Values of density of states near the Fermi level, maximum shift of a host atom and outward shift of the neighbours for a set of point defects in crystals that contain nickel

Here are 7 point defects in crystals that contain nickel with their density of states near the Fermi level, maximum shift of a host atom and outward shift of the neighbours, calculated with LDA using CP2K.

```
crystal,crystal structure,defect,DOS within 0.4 eV of the Fermi level (states/eV per atom),max. shift of a host atom (Å),mean outward shift of neighbours (Å)
NiAs,NiAs type,"As-on-Ni antisite, cell of 32 atoms",0.521,0.14,0.11
NiTe2,CdI2 type,"Te vacancy, cell of 26 atoms",0.565,0.18,0.18
NiS2,Pa-3,"Ni-on-S antisite, cell of 24 atoms",0.718,0.18,0.05
CoNiSi4,R-3m,"Co vacancy, cell of 23 atoms",0.241,0.12,-0.04
TiNiSi2,P4/mmm,"Ti vacancy, cell of 31 atoms",0.500,0.13,-0.12
CoNi3Si8,Pm-3m,"Ni vacancy, cell of 23 atoms",0.243,0.08,-0.08
NiB,Cmcm,"B vacancy, cell of 23 atoms",0.340,0.09,-0.03
```

- Broadly speaking, a crystal with a larger outward shift of the neighbours also has a larger maximum shift of a host atom, but the pattern is not strict.
- Compare the B vacancy in NiB with the Ti vacancy in TiNiSi2. The outward shift of the neighbours of the B vacancy in NiB is larger (-0.03 Å against -0.12 Å), and still its maximum shift of a host atom of 0.09 Å is smaller than that of the Ti vacancy in TiNiSi2, which is 0.13 Å.
- In terms of outward shift of the neighbours, the range runs from -0.12 Å for the Ti vacancy in TiNiSi2 up to 0.18 Å for the Te vacancy in NiTe2.
- Averaged over the 3 crystals that contain silicon, the outward shift of the neighbours comes to -0.08 Å. For the rest it is 0.08 Å.